For 13 crystals of space group P6_3mc, the formation energy and volume per atom were calculated with PET-MAD-S 1.6+D3(BJ) using UPET, and the results are given in the table. No calculation is required for the mean atomic mass, which is determined by the formula.

| crystal | formation energy (eV/atom) | volume per atom (Å³) | mean atomic mass (u) |
|---|---|---|---|
| SnS2 | -0.60 | 22.96 | 60.9 |
| BiTeCl | -0.73 | 32.81 | 124.0 |
| Ga3As2P | -0.45 | 21.59 | 65.0 |
| GaTe | -0.44 | 30.24 | 98.7 |
| ZnS | -1.06 | 19.27 | 48.7 |
| WSeS | -0.81 | 19.24 | 98.3 |
| Al3GaP4 | -0.66 | 20.23 | 34.3 |
| BiTeBr | -0.66 | 34.71 | 138.8 |
| Al3GaPN3 | -1.07 | 12.59 | 28.0 |
| GaAl3N4 | -1.45 | 10.56 | 25.8 |
| GaS | -0.85 | 21.37 | 50.9 |
| GaInS2 | -0.77 | 23.80 | 62.2 |
| Ga2SeS | -0.76 | 22.86 | 62.6 |

Crystals with a higher mean atomic mass tend to have a larger volume per atom as well. The tendency does not hold for WSeS and SnS2. With a mean atomic mass of 98.3 u, WSeS exceeds SnS2 (60.9 u), but its volume per atom, 19.24 Å³, is smaller than that of SnS2, 22.96 Å³.